Crystals that contain zinc and their longitudinal speed of sound and volume per atom

The table lists the longitudinal speed of sound and volume per atom of 12 crystals that contain zinc, calculated with PET-OMAD-S+D3(BJ) in UPET.

| crystal | structure | longitudinal speed of sound (km/s) | volume per atom (Å³) |
|---|---|---|---|
| Zn3AlGaN4 | Cc | 5.5 | 13.839 |
| ZnHg2Te3 | Imm2 | 3.0 | 31.021 |
| Zn5Te2Se2S | Imm2 | 4.2 | 23.064 |
| MgZnHgS3 | P3m1 | 4.3 | 21.593 |
| ZnCu2SnSe2S2 | P1 | 4.5 | 20.249 |
| ZnSiN2 | R-3m | 8.3 | 8.333 |
| Mg2ZnCdS4 | P3m1 | 5.1 | 21.571 |
| Zn3Te2Se | P3m1 | 3.9 | 25.196 |
| ZnO | wurtzite | 5.8 | 11.600 |
| Zn4SiGeSn2N8 | P1 | 6.6 | 11.807 |
| MgZnW2O8 | P2 | 5.6 | 10.761 |
| MgZnSe2 | P6_3mc | 4.3 | 23.423 |

Crystals with a larger volume per atom tend to have a lower longitudinal speed of sound. The tendency does not hold for Zn4SiGeSn2N8 and MgZnW2O8. Although Zn4SiGeSn2N8 has a larger volume per atom, 11.807 Å³ compared with 10.761 Å³, its longitudinal speed of sound of 6.6 km/s is higher than the 5.6 km/s of MgZnW2O8.